**Crystals that contain molybdenum with their computed density and mean nearest-neighbour distance**

We calculated the density and mean nearest-neighbour distance for 9 crystals that contain molybdenum using PET-OMat-S in UPET, and the results are gathered in the table. No calculation is behind the mean atomic mass. It is fixed by the composition given in the formula.

```
crystal            density (g/cm³)  mean nearest-neighbour distance (Å)  mean atomic mass (u)
MnMoN (P2/c)                   8.2                               2.0027                 54.97
AlFe2Mo (Heusler)              7.8                               2.5301                 58.66
TiNiMo2Ge8 (Pm)                7.5                               2.5793                 73.29
NbMo (Cmm2)                    9.2                               2.7520                 94.43
WMo6 (Fmmm)                   11.4                               2.7369                108.51
Mo3As2P (P-62c)                8.3                               2.5187                 78.11
Hf2NbMoO8 (Amm2)               8.5                               2.0950                 56.15
Li2MoGeO6 (R-3)                4.7                               1.9264                 27.85
Pt6WMo2 (C2/m)                18.5                               2.7509                171.80
```

The mean nearest-neighbour distance spans a range from 1.9264 Å for Li2MoGeO6 up to 2.7520 Å for NbMo, which mark the smallest and largest values in the set. Looking down the table, you will see that a higher mean atomic mass mostly comes with a larger mean nearest-neighbour distance, although not in every case. The trend does not hold for AlFe2Mo compared with Mo3As2P. Although AlFe2Mo has the larger mean nearest-neighbour distance, 2.5301 Å against 2.5187 Å, its mean atomic mass of 58.66 u is lower than the 78.11 u of Mo3As2P.